Films that contain zirconium: calculated mean nearest-neighbour distance, surface energy, work function and density of states near the Fermi level

We report the mean nearest-neighbour distance, surface energy, work function and density of states near the Fermi level of 6 films that contain zirconium. Each value was calculated with r2SCAN+SOC, as implemented in the unnamed code.

| crystal | crystal structure | film | mean nearest-neighbour distance (Å) | surface energy (J/m²) | work function (eV) | DOS within 0.2 eV of the Fermi level (states/eV per atom) |
|---|---|---|---|---|---|---|
| ZrHfC2(110) | P4/mmm | 7.0 Å | 2.2735 | 1.8 | 3.7 | 0.2 |
| ZrB2(10-11) | P6/mmm | 12.9 Å | 2.0316 | 2.9 | 4.1 | 0.2 |
| ZrN(001) | rock salt | 13.7 Å | 2.2365 | 1.6 | 2.1 | 0.3 |
| Zr2WSi2(100) | P4/mbm | 13.3 Å | 2.5732 | 2.7 | 3.9 | 0.6 |
| Zr2TaGe2(100) | P4/mbm | 3.5 Å | 2.7484 | 2.4 | 3.9 | 1.3 |
| Zr2S(11-20) | CdI2 type | 3.5 Å | 2.5786 | 1.7 | 3.7 | 1.6 |

The density of states near the Fermi level mostly increases together with the mean nearest-neighbour distance. Compared with ZrN(001), ZrHfC2(110) has a larger mean nearest-neighbour distance (2.2735 Å against 2.2365 Å) but a lower density of states near the Fermi level (0.2 states/eV per atom against 0.3 states/eV per atom), contrary to the trend. Although their mean nearest-neighbour distance is almost equal, at 2.5732 Å for Zr2WSi2(100) and 2.5786 Å for Zr2S(11-20), the two differ clearly in density of states near the Fermi level: 0.6 states/eV per atom against 1.6 states/eV per atom.